The following table collects the calculated shear modulus, maximum zone-centre phonon frequency without LO shift and mean nearest-neighbour distance of 12 crystals of space group R3m. The calculations were carried out in UPET 0.3.1 at the PET-OMAD-S level.

```
crystal      shear modulus (GPa)  max. phonon at Γ, no LO shift (cm⁻¹)  mean nearest-neighbour distance (Å)
Mg4Te2SeS                     13                                 348.1                                 2.59
Mg2ZnCd4Se7                   15                                 305.7                                 2.57
Ga4CdBi4S                     17                                 304.3                                 2.63
AlInSbN                       24                                 670.6                                 2.15
Ga5Sb4As                      27                                 243.1                                 2.58
Al5Sb4As                      30                                 346.2                                 2.60
Al7SbAs6                      34                                 375.0                                 2.47
TaNb2WGe4                     37                                 258.7                                 2.57
TiTaSiC                       54                                 688.5                                 2.27
B5Sb4As                       72                                 648.2                                 2.20
Si4GeCN8                     139                                 992.6                                 1.68
ZrTi4Nb3N8                   142                                 613.4                                 2.14
```

A higher shear modulus goes, as a rule, with a smaller mean nearest-neighbour distance. A counterexample is provided by TaNb2WGe4 and AlInSbN. The shear modulus is 37 GPa for TaNb2WGe4 and 24 GPa for AlInSbN, so that of TaNb2WGe4 is higher. The mean nearest-neighbour distance is 2.57 Å for TaNb2WGe4 and 2.15 Å for AlInSbN, so that of TaNb2WGe4 is larger.

Another case of this kind concerns Al5Sb4As and Mg2ZnCd4Se7. Although the shear modulus of Al5Sb4As (30 GPa) is higher than that of Mg2ZnCd4Se7 (15 GPa), the mean nearest-neighbour distance of Al5Sb4As, 2.60 Å, is larger than the 2.57 Å found for Mg2ZnCd4Se7. The series B5Sb4As 72 GPa, Al5Sb4As 30 GPa, Ga5Sb4As 27 GPa differs in one element only, taken from successive periods of the same group. The shear modulus decreases monotonically along it. With respect to the shear modulus, the extremes are ZrTi4Nb3N8 at 142 GPa and Mg4Te2SeS at 13 GPa. The 3 crystals that contain nitrogen have a mean shear modulus of 102 GPa. For the remaining crystals the mean is 33 GPa.